Crystals of space group P31m that contain nitrogen: lattice parameter a, elastic constant C44 and shear modulus

The following table reports calculated lattice parameter a, elastic constant C44 and shear modulus for 6 crystals of space group P31m that contain nitrogen. The calculations were made with PET-OMat-S+D3(BJ), and UPET was used throughout.

```
crystal      a (Å)  C44 (GPa)  shear modulus (GPa)
In5BN6       5.876      63.03                 64.8
Sc2Al3InN6   5.687      58.74                 68.6
In6As5N      7.234      20.98                 25.4
ScIn5N6      6.143      51.81                 53.6
GaIn2B3P3N3  5.709      57.54                 85.7
AlGa3In2N6   5.716      75.96                 87.1
```

Of the crystals in the table, AlGa3In2N6 has the highest elastic constant C44, at 75.96 GPa, and In6As5N the lowest, at 20.98 GPa. Crystals with a higher elastic constant C44 tend, on the whole, to have a higher shear modulus as well. An exception is found in In5BN6 and GaIn2B3P3N3. The elastic constant C44 of In5BN6 is higher (63.03 GPa against 57.54 GPa), but its shear modulus, at 64.8 GPa, is lower than that of GaIn2B3P3N3, at 85.7 GPa.